# Crystals of space group I4/m and their lattice parameter a and density

Calculations with LAMMPS 22 Jul 2025 at the MEAM level furnish the lattice parameter a and density of the 6 crystals of space group I4/m collected in the following table. The mean atomic mass requires no calculation, being determined by the composition.

```
crystal  mean atomic mass (u)   a (Å)  density (g/cm³)
Ni4W                       84  5.7274           11.928
Al4Pt                      61  6.3382            6.663
Pd4Mo                     104  6.1689           11.695
Cu4Pd                      72  8.1021           10.021
Fe4Co                      56  6.3762            8.044
Al4Ni                      33  6.1167            3.847
```

Of the crystals in the table, Ni4W has the highest density, at 11.928 g/cm³, and Al4Ni the lowest, at 3.847 g/cm³. Taken as a whole, the table shows the density increasing with the mean atomic mass, albeit not in every case.

Compare Al4Pt with Fe4Co. With 61 u against 56 u, Al4Pt has a higher mean atomic mass, yet its density of 6.663 g/cm³ is lower than the 8.044 g/cm³ of Fe4Co. With a volume per atom of 15.104 Å³, against 11.656 Å³ for Fe4Co, Al4Pt is the less dense crystal, and this difference accounts for the result despite the heavier atoms of Al4Pt.